Table of elastic constant C33 and mean nearest-neighbour distance for crystals of space group P-4m2 that contain nickel

For 16 crystals of space group P-4m2 that contain nickel, we calculated the elastic constant C33 and mean nearest-neighbour distance with MACE-MPA-0 in MACE, and the results are collected below.

| crystal | C33 (GPa) | mean nearest-neighbour distance (Å) |
|---|---|---|
| MnFeNi3Pt3 | 311 | 2.6120 |
| MnCo4Ni3 | 273 | 2.4881 |
| CrFeNi3Pt3 | 327 | 2.6155 |
| RbScNiN2 | 82 | 2.2739 |
| Mn2Co3Ni3 | 271 | 2.5123 |
| MnFe2Co2Ni7 | 276 | 2.4923 |
| CrFe2Co2Ni7 | 301 | 2.4969 |
| Ni3Cu3Sb2 | 189 | 2.6725 |
| NiPd2RuGe2 | 237 | 2.4571 |
| MnCo3Ni3Pt | 276 | 2.5257 |
| Mn2Ni3Pd3 | 225 | 2.6207 |
| TiFe2Co2Ni7 | 294 | 2.4924 |
| FeCo4Ni3 | 296 | 2.4938 |
| Mn2Ni3Cu3 | 203 | 2.5703 |
| Mg2Co3Ni3C2 | 288 | 2.0438 |
| FeCo2Ni4Pt | 297 | 2.5136 |

The table shows no clear relationship between the elastic constant C33 and the mean nearest-neighbour distance. The mean nearest-neighbour distance ranges from 2.0438 Å for Mg2Co3Ni3C2 up to 2.6725 Å for Ni3Cu3Sb2.